**Computed net spin moments per atom of selected crystals that contain iron**

Below are the net spin moments per atom of 12 crystals that contain iron. They were calculated, not measured. The method was LDA, and the program was GPAW 26.7.0. Before these calculations, all structures were relaxed with PBEsol. The mean atomic mass was taken from the formula. The calculations do not affect it.

| crystal | structure | net moment per atom (μB) | mean atomic mass (u) |
|---|---|---|---|
| Fe2RuBiO6 | R3 | 0.088 | 51.8 |
| Ta4FeS8 | F-43m | 0.314 | 79.7 |
| BaTiFe2O6 | R3 | 0.000 | 39.3 |
| FeNiB2 | Amm2 | 0.169 | 34.0 |
| FeAg2SnS4 | Fmm2 | 0.000 | 64.8 |
| MnFeNiPd | Pmmm | 1.595 | 69.0 |
| Mn5FeGe2 | Amm2 | 1.036 | 59.5 |
| Fe7Co | Im-3m | 2.132 | 56.2 |
| Cr2FeS4 | spinel | 0.292 | 41.2 |
| MnFe3 | P4/mmm | 1.749 | 55.6 |
| AlFe2Mo | I4/mmm | 0.000 | 58.7 |
| Mn2Fe2CoNi | P4mm | 1.628 | 56.5 |

A similar mean atomic mass does not imply a similar net spin moment per atom. Mn5FeGe2 has 59.5 u and AlFe2Mo has 58.7 u. The net spin moments per atom are 1.036 μB and 0.000 μB. A crystal's mean atomic mass gives no clear hint of its net spin moment per atom in this set. Split the table into the 4 crystals that contain manganese and the others. The mean net spin moment per atom is 1.502 μB in the first group. It is 0.374 μB in the second.